We report calculated surface energy and mean nearest-neighbour distance for 11 films with (100) faces. Calculations used PET-OMAD-S in UPET 0.3.1.

\begin{tabular}{lrrrr}
\hline
crystal & crystal structure & film & surface energy (J/m²) & mean nearest-neighbour distance (Å) \\
\hline
Zr2Au(100) & I4/mmm & 5.0 Å & 1.9 & 2.847 \\
MgZn2Te3(100) & Imm2 & 8.7 Å & 0.3 & 2.620 \\
CdHg2Se2S(100) & Cmc2\_1 & 19.2 Å & 0.2 & 2.561 \\
NbAs(100) & I4\_1md & 5.2 Å & 2.4 & 2.559 \\
ZrSi(100) & Pnma & 3.5 Å & 2.4 & 2.542 \\
Ga2AsCl(100) & Pmn2\_1 & 8.0 Å & 0.2 & 2.397 \\
PdPtSi2(100) & Pmn2\_1 & 5.3 Å & 1.6 & 2.390 \\
Ga2InP3(100) & I-4m2 & 7.9 Å & 0.8 & 2.374 \\
BaSrZr2O6(100) & I-42m & 8.8 Å & 1.2 & 2.130 \\
HfTiN2(100) & P4/nmm & 7.8 Å & 2.8 & 2.076 \\
HfTiO4(100) & C2/m & 10.1 Å & 1.0 & 1.936 \\
\hline
\end{tabular}

The largest mean nearest-neighbour distance is found for Zr2Au(100), the smallest mean nearest-neighbour distance for HfTiO4(100). The data give no consistent trend linking mean nearest-neighbour distance to surface energy.